# Table of ionisation energy, band gap and electron affinity: sheets that contain selenium

I computed the ionisation energy, band gap and electron affinity for 7 sheets that contain selenium with vdW-DF, using SIESTA, and collect the results in the following table. The structures used here had already been relaxed with PBE+D3(BJ).

```
crystal                      form  ionisation energy (eV)  band gap (eV)  electron affinity (eV)
Bi2Se3               single layer                     6.0          1.108                   4.941
Mo2Se3S                  2 layers                     5.5          1.219                   4.322
MoSeS                single layer                     5.8          1.604                   4.204
MoSe2     turned 180°, Se over Mo                     5.3          1.183                   4.094
WMoSe2S2             single layer                     5.7          1.697                   4.041
W2Se3S               single layer                     5.5          1.734                   3.791
GaSe                 single layer                     5.9          2.172                   3.769
```

In this table Bi2Se3 has the highest ionisation energy, 6.0 eV, and MoSe2 the lowest, 5.3 eV. I looked for a connection between the electron affinity and the ionisation energy but see none that is clear.